The table lists bulk modulus, transverse speed of sound and lattice parameter a for 14 crystals with the zinc-blende structure, all calculated with PW91 in GPAW 26.7.0.

```
crystal  bulk modulus (GPa)  transverse speed of sound (km/s)   a (Å)
ZnO                  132.37                             2.732  4.6066
BAs                  132.60                             4.962  4.8140
InN                  124.12                             2.810  5.0342
CdO                   95.53                             1.691  5.1177
HgO                   82.21                             0.774  5.2968
AlP                   83.24                             4.530  5.5064
GaP                   79.34                             3.545  5.5382
AlAs                  67.98                             3.336  5.7284
GaAs                  62.71                             2.819  5.7609
InP                   60.96                             2.627  5.9429
InAs                  50.15                             2.177  6.1665
GaSb                  46.00                             2.334  6.2020
AlSb                  50.25                             2.667  6.2101
InSb                  37.61                             1.923  6.6104
```

On the whole, lattice parameter a and bulk modulus move in opposite directions. Where the lattice parameter a is larger, the bulk modulus is mostly lower. Not every pair follows the tendency. The lattice parameter a of BAs is larger than that of ZnO (4.8140 Å versus 4.6066 Å), while its bulk modulus of 132.60 GPa is higher than the 132.37 GPa of ZnO. At the top of the range sits BAs, with a bulk modulus of 132.60 GPa. InSb is at the bottom with 37.61 GPa.